## Volume per atom, maximum atomic spin moment and density of crystals of space group C2/m

Each row of the table is one of 15 crystals of space group C2/m, and the columns give the volume per atom, maximum atomic spin moment and density. These numbers were not measured but calculated, with PBEsol in VASP.

| crystal | volume per atom (Å³) | max. spin moment of an atom (μB) | density (g/cm³) |
|---|---|---|---|
| Mn3CoNi2Pt2 | 12.54 | 3.181 | 12.107 |
| LiFeO2 | 8.48 | 2.376 | 4.641 |
| CdNi3O4 | 9.85 | 1.440 | 7.431 |
| TiNb2VO8 | 10.91 | 1.649 | 5.232 |
| LiCo3O6 | 9.68 | 0.545 | 4.797 |
| CoCu4 | 11.14 | 1.377 | 9.335 |
| Fe3Te4 | 19.29 | 2.065 | 8.336 |
| Fe3Ni8Rh | 10.95 | 2.854 | 9.355 |
| Al6Co5Pd | 11.77 | 0.253 | 6.621 |
| Li3NbV3O8 | 9.49 | 1.514 | 4.603 |
| Co5Pd2 | 11.72 | 1.783 | 10.275 |
| Li3Co2CuO6 | 8.16 | 0.709 | 5.059 |
| LiAlCo2O4 | 8.42 | 2.506 | 5.319 |
| CrFe4 | 10.89 | 2.147 | 8.399 |
| Ta2CoO6 | 12.01 | 2.598 | 7.942 |

There is a tendency in the table: where the volume per atom is larger, the density is usually higher as well. It is a tendency, not a strict law, so some crystals may not follow it. One exception is given by Fe3Te4 and Co5Pd2, with values of volume per atom of 19.29 Å³ and 11.72 Å³ and values of density of 8.336 g/cm³ and 10.275 g/cm³. Here the crystal with the larger volume per atom, Fe3Te4, has the lower density. To find the density, we divide the mean atomic mass by the volume per atom. If the mass is given in u and the volume in Å³, we then multiply by 1.6605 to obtain g/cm³.